### Calculated elastic constant C11, bulk modulus and lattice parameter a of crystals of the Cu3Au type

Listed in this table are 11 crystals of the Cu3Au type, together with their elastic constant C11, bulk modulus and lattice parameter a. All values were calculated with SevenNet-0 using SevenNet 0.13.0.

```
crystal	C11 (GPa)	bulk modulus (GPa)	a (Å)
GaFe3	223	182.15	3.658
TiCu3	113	85.67	3.697
MnZn3	90	72.29	3.808
Al3Ni	134	104.05	3.841
NiPt3	287	241.25	3.876
MnPd3	116	91.86	3.934
NbZn3	177	133.02	3.947
ThRh3	228	167.31	4.140
YAl3	104	77.17	4.264
ThSn3	65	60.16	4.760
YPb3	55	49.54	4.892
```

Taken as a whole, the table shows a higher elastic constant C11 for crystals whose bulk modulus is higher. An exception is found in GaFe3 and ThRh3. The bulk modulus of GaFe3 is higher (182.15 GPa against 167.31 GPa), but its elastic constant C11, at 223 GPa, is lower than that of ThRh3, at 228 GPa. The bulk modulus ranges from 49.54 GPa for YPb3 to 241.25 GPa for NiPt3.